A table of distance to the site's neighbours, change in volume per atom and density of states near the Fermi level for point defects in crystals that contain phosphorus

Calculations with r2SCAN, carried out in VASP, give the distance to the site's neighbours, change in volume per atom and density of states near the Fermi level of the 7 point defects in crystals that contain phosphorus listed below.

```
crystal  crystal structure                     defect  mean distance to neighbours (Å)  change in volume (%)  DOS within 0.4 eV of the Fermi level (states/eV per atom)
SrCuP             P6_3/mmc                     25% Cd                             2.41                  6.09                                                        0.2
MoP2                Cmc2_1                   8.33% Ag                             2.61                  1.54                                                        0.2
Al3PN2                P3m1                      25% C                             1.94                  0.94                                                        0.1
GaInSbP               P3m1                   11.1% Sn                             2.70                  0.63                                                        0.2
SrSnP               P4/nmm                   12.5% Sb                             2.46                  0.07                                                        0.3
HfRuP                P-62m  S-doped, cell of 27 atoms                             2.62                 −0.21                                                        0.4
In3AsP2              P-3m1                   16.7% Cd                             2.80                 −0.45                                                        0.5
```

SrCuP with 25% Cd has the largest change in volume per atom in the table, 6.09 %, and In3AsP2 with 16.7% Cd the smallest change in volume per atom, −0.45 %. A tendency can be seen for the change in volume per atom to be smaller in crystals whose density of states near the Fermi level is higher. For SrCuP with 25% Cd and Al3PN2 with 25% C the tendency does not hold. With 0.2 states/eV per atom, the density of states near the Fermi level of SrCuP with 25% Cd is higher than the 0.1 states/eV per atom of Al3PN2 with 25% C, yet its change in volume per atom, 6.09 %, is larger than 0.94 %.